Minimum optical phonon frequency and shear modulus of crystals that contain molybdenum

The table lists minimum optical phonon frequency and shear modulus for 7 crystals that contain molybdenum. We compute every value with MACE-MPA-0, running MACE 0.3.16.

<table>
<tr><th>crystal</th><th>structure</th><th>min. optical phonon at Γ (cm⁻¹)</th><th>shear modulus (GPa)</th></tr>
<tr><td>Cd6Mo</td><td>Fm-3m</td><td>43.92</td><td>34.4</td></tr>
<tr><td>Zr3Mo2Si3</td><td>P6_3/mcm</td><td>85.54</td><td>79.7</td></tr>
<tr><td>Ta2WMoP4</td><td>Pmm2</td><td>74.78</td><td>128.8</td></tr>
<tr><td>WMo2Si6</td><td>C222</td><td>138.77</td><td>182.1</td></tr>
<tr><td>CrW2MoC4</td><td>Pmm2</td><td>137.49</td><td>185.6</td></tr>
<tr><td>TaMo5N6</td><td>C2/m</td><td>100.23</td><td>191.8</td></tr>
<tr><td>TiMoB4</td><td>Pmmm</td><td>206.13</td><td>233.3</td></tr>
</table>

Of all these crystals, Cd6Mo shows the lowest shear modulus at 34.4 GPa, while TiMoB4 reaches 233.3 GPa, the highest shear modulus here. When the minimum optical phonon frequency goes up, the shear modulus mostly goes up with it. Compare WMo2Si6 with TaMo5N6. With 138.77 cm⁻¹ against 100.23 cm⁻¹, WMo2Si6 has the higher minimum optical phonon frequency, yet its shear modulus of 182.1 GPa comes out lower than the 191.8 GPa we find for TaMo5N6.